For 7 crystals that contain germanium, the density of states near the Fermi level, degree of spin polarisation near the Fermi level and net spin moment per atom listed here were obtained from calculations with PBE, carried out in FLEUR MaX-R8.1. All structures used here were first relaxed with LDA. The mean atomic mass given in the table is determined by the composition alone and does not derive from the calculations.

```
crystal,structure,DOS within 0.2 eV of the Fermi level (states/eV per atom),degree of spin polarisation (%),mean atomic mass (u),net moment per atom (μB)
Mn6ZnGeC2,P4/mmm,0.7,37.5,49,0.767
MnCrGe2,Heusler,0.6,46.9,63,0.678
Fe2Ni4SiGe,P4/mmm,1.1,54.6,56,0.733
Fe2Pd4SiGe,P4/mmm,0.9,63.4,80,0.725
Mn2Al2GePb,P4mm,0.6,64.7,74,0.549
SmAlGe,I4_1md,3.7,90.4,83,1.935
PrAlGe,I4_1md,4.1,91.6,80,0.746
```

In general, a larger net spin moment per atom is accompanied by a higher density of states near the Fermi level, though the relation is not strict. The tendency does not hold for Mn6ZnGeC2 and Fe2Ni4SiGe. With a net spin moment per atom of 0.767 μB, Mn6ZnGeC2 lies above Fe2Ni4SiGe at 0.733 μB, yet the density of states near the Fermi level of Mn6ZnGeC2 is lower, with 0.7 states/eV per atom against 1.1 states/eV per atom.

Fe2Ni4SiGe and PrAlGe have nearly the same net spin moment per atom (0.733 μB and 0.746 μB) but clearly different values of density of states near the Fermi level (1.1 states/eV per atom and 4.1 states/eV per atom). Averaged over the 3 crystals that contain aluminium, the density of states near the Fermi level amounts to 2.8 states/eV per atom. For the others, the average is 0.8 states/eV per atom.